# Fermi velocity and lattice parameter b across crystals of space group Cmmm that contain nitrogen

The table below lists Fermi velocity and lattice parameter b for 6 crystals of space group Cmmm that contain nitrogen. These are calculated values, obtained with PBEsol using the unnamed code.

| crystal | mean Fermi velocity (×10⁵ m/s) | b (Å) |
|---|---|---|
| Hf2TiN | 3.25 | 9.250 |
| HfW2N | 3.54 | 8.207 |
| Hf2NbN | 3.56 | 8.967 |
| HfMo2N | 3.56 | 8.236 |
| HfTi2N | 3.72 | 8.390 |
| ZrHf2N | 3.93 | 9.042 |

I could not see any consistent connection between the Fermi velocities and the lattice parameters b in this set. Of all the entries, ZrHf2N comes out with the highest Fermi velocity (3.93 ×10⁵ m/s) and Hf2TiN with the lowest (3.25 ×10⁵ m/s).